## Maximum atomic spin moment, volume per atom and band gap on the k-point mesh across crystals of space group I4/m that contain oxygen

The table below collects the maximum atomic spin moment, volume per atom and band gap on the k-point mesh for 13 crystals of space group I4/m that contain oxygen, computed with PBE+U in VASP 6.6.1. A gap below 0.1 eV counts as zero.

```
crystal,max. spin moment of an atom (μB),volume per atom (Å³),gap on the k-point mesh (eV)
Ca2VSeO6,1.0,11.89,1.2
TlNi3O4,1.7,13.34,0.6
Ni6PbO8,1.7,14.08,0.4
Sr2NiTeO6,1.8,12.83,2.0
Sr2NiWO6,1.8,12.78,3.6
NiMoPb2O6,1.8,12.84,2.0
Sr2CoReO6,2.5,12.68,0.3
TlCo3O4,2.6,13.36,0.4
TlFe3O4,3.8,14.09,0.8
MnRuPb2O6,4.0,12.75,0.0
Sr2VFeO6,4.3,12.02,1.5
Sr2MnOsO6,4.5,13.10,0.0
Ba4MnO5,4.6,19.47,2.0
```

There is no obvious connection in this table between the volume per atom of a crystal and its maximum atomic spin moment. Now Ni6PbO8 and TlFe3O4 are almost equal in volume per atom, 14.08 Å³ and 14.09 Å³, yet their maximum atomic spin moment differs clearly, 1.7 μB against 3.8 μB.